**Calculated density, shear modulus and elastic constant C44 for crystals of four elements**

Listed are 17 crystals of four elements. For each, density, shear modulus and elastic constant C44 were calculated with PBEsol, using the unnamed code.

| crystal | density (g/cm³) | shear modulus (GPa) | C44 (GPa) |
|---|---|---|---|
| HfAlCN (R3m) | 9.041 | 109.9 | 79.89 |
| Ba3Hf2SnO9 (P4/mmm) | 8.014 | 102.5 | 92.76 |
| TiVCN (P4mm) | 5.708 | 202.9 | 177.43 |
| TiCo6AgC2 (P4/mmm) | 8.541 | 105.6 | 77.49 |
| ZrTi2N2O (I4mm) | 6.198 | 137.7 | 95.23 |
| YSc2GaN4 (I4/mmm) | 5.414 | 122.3 | 128.16 |
| AlGaBiAs (P3m1) | 5.836 | 25.2 | 21.77 |
| Zr3Al3PdIr2 (P-62m) | 9.131 | 55.2 | 98.83 |
| Hg5TeSeS3 (R3m) | 7.814 | 14.1 | 11.69 |
| AlGa5SbP5 (P3m1) | 4.211 | 39.4 | 35.18 |
| GaIn3As2N2 (P-4m2) | 6.184 | 24.8 | 34.87 |
| Ba2InSbO6 (P4/mmm) | 7.035 | 79.0 | 68.00 |
| LiIn2BiS2 (I-4m2) | 5.294 | 12.9 | 17.92 |
| Zr2HfTaN4 (P-6m2) | 10.980 | 172.1 | 140.05 |
| NbCuRhRu (P4mm) | 10.699 | 89.8 | 95.97 |
| GaInAg2Te4 (I-4) | 6.021 | 16.2 | 22.21 |
| SiBPN4 (R3) | 2.527 | 87.0 | 36.57 |

- Crystals with a higher elastic constant C44 tend to have a higher shear modulus.
- One exception: elastic constant C44 is 98.83 GPa for Zr3Al3PdIr2 and 77.49 GPa for TiCo6AgC2, while shear modulus is 55.2 GPa for Zr3Al3PdIr2 and 105.6 GPa for TiCo6AgC2, so the shear modulus of Zr3Al3PdIr2 is lower despite its higher elastic constant C44.
- A further exception is NbCuRhRu, which has the higher elastic constant C44 (95.97 GPa against 79.89 GPa for HfAlCN), yet its shear modulus is lower than that of HfAlCN (89.8 GPa against 109.9 GPa).
- Mean shear modulus: 148.7 GPa for the 3 crystals that contain titanium, 67.9 GPa for the rest.
- The largest value of shear modulus belongs to TiVCN (202.9 GPa), the smallest to LiIn2BiS2 (12.9 GPa).